## Calculated elastic constant C33, elastic constant C12, maximum zone-centre phonon frequency without LO shift and volume per atom for a set of crystals of space group R3m

I calculated the elastic constant C33, elastic constant C12, maximum zone-centre phonon frequency without LO shift and volume per atom of 9 crystals of space group R3m with PET-OMAD-S+D3(BJ) in UPET. The results are in the table.

```
crystal,C33 (GPa),C12 (GPa),"max. phonon at Γ, no LO shift (cm⁻¹)",volume per atom (Å³)
BiSbSe3,69.60,27.39,199.58,25.68
ScSbSe3,79.19,20.47,271.53,23.32
ZnGeN2,322.66,117.72,779.41,11.27
MgZnSe2,97.67,43.87,305.86,23.43
BiSb3S6,58.20,30.75,301.45,22.74
BiSb3Te2Se4,63.02,28.11,199.54,26.84
In5SbP4,115.13,47.77,334.61,26.23
InAs3Se3S3,61.88,41.04,300.86,20.46
Al4SbAs3,128.93,44.27,374.99,23.62
```

The elastic constant C12 is highest for ZnGeN2 (117.72 GPa) and lowest for ScSbSe3 (20.47 GPa). On the whole, the elastic constant C12 is higher where the maximum zone-centre phonon frequency without LO shift is higher. Not every pair follows the tendency. ScSbSe3 has a higher maximum zone-centre phonon frequency without LO shift than BiSb3Te2Se4 (271.53 cm⁻¹ against 199.54 cm⁻¹), yet its elastic constant C12 of 20.47 GPa is lower than the 28.11 GPa of BiSb3Te2Se4. The 6 crystals that contain antimony have a mean elastic constant C12 of 33.13 GPa. For the others the mean is 67.54 GPa.